**Calculated heat capacity at 300 K and Debye temperature for crystals of space group Cm that contain selenium**

Calculations with PET-OMAD-S in UPET were carried out for 13 crystals of space group Cm that contain selenium. The table lists the resulting heat capacity at 300 K and Debye temperature. The mean atomic mass column was taken from the formula, not from the calculations.

| crystal | mean atomic mass (u) | isobaric heat capacity at 300 K (J/(K·mol of atoms)) | elastic Debye temperature (K) |
|---|---|---|---|
| Tl2Bi2TeSe3 | 148.9 | 25 | 156.50 |
| Na2In2Se3S | 68.1 | 25 | 259.99 |
| Cd2TeSe | 107.8 | 24 | 164.68 |
| Cd4TeSe3 | 101.8 | 24 | 170.90 |
| ZnCd3Se4 | 89.8 | 24 | 192.82 |
| ZnCdSe2 | 83.9 | 24 | 215.46 |
| Zn3CdSe4 | 78.1 | 24 | 238.05 |
| Cd4Se3S | 89.8 | 24 | 183.17 |
| Cd2SeS | 84.0 | 24 | 193.07 |
| MgZn3Se4 | 67.0 | 24 | 251.34 |
| Mg4Te3Se | 69.9 | 23 | 187.92 |
| Cd4SeS3 | 78.1 | 23 | 202.87 |
| Mg2TeSe | 63.8 | 23 | 199.37 |

The Debye temperature was highest for Na2In2Se3S (259.99 K) and lowest for Tl2Bi2TeSe3 (156.50 K). Crystals with a higher Debye temperature generally had a lower mean atomic mass.

Against the tendency, ZnCdSe2 shows a higher Debye temperature than Mg4Te3Se (215.46 K vs. 187.92 K), while its mean atomic mass is higher (83.9 u vs. 69.9 u). The tendency also failed for Zn3CdSe4 compared with Mg2TeSe. The Debye temperature was higher for Zn3CdSe4, at 238.05 K against 199.37 K for Mg2TeSe, and yet the mean atomic mass of Zn3CdSe4, at 78.1 u, was higher than the 63.8 u of Mg2TeSe. Of the entries, 5 contain tellurium. Their mean Debye temperature was 175.87 K, against 217.10 K for the others.